**Calculated mean nearest-neighbour distance and density of crystals that contain selenium**

Listed: mean nearest-neighbour distance and density of 10 crystals that contain selenium, computed with SevenNet-0 in SevenNet.

```
crystal,mean nearest-neighbour distance (Å),density (g/cm³)
Pb4SeS3 (P4/mmm),3.0030,7.480
Ag2SeBr6 (Fm-3m),2.7713,4.892
CdHgTeSe (Pmm2),2.7599,6.431
Ti9Se2 (Pbam),2.6580,5.335
ZnCdSe2 (Cm),2.5418,5.221
FeSe (NiAs type),2.5192,7.079
Zn4Se3S (Pm),2.4273,4.832
InCuSeS (I2_12_12_1),2.4066,5.115
AlCuSe2 (Pmn2_1),2.3711,4.605
CuAg2SeC3S2N3 (Cm),1.5450,3.127
```

Of all entries, Pb4SeS3 has the largest mean nearest-neighbour distance (3.0030 Å) and CuAg2SeC3S2N3 the smallest (1.5450 Å). A higher density mostly goes with a larger mean nearest-neighbour distance here. Against this trend, the mean nearest-neighbour distance of FeSe (2.5192 Å) is smaller than that of Ag2SeBr6 (2.7713 Å), even though the density of FeSe (7.079 g/cm³) is higher than that of Ag2SeBr6 (4.892 g/cm³).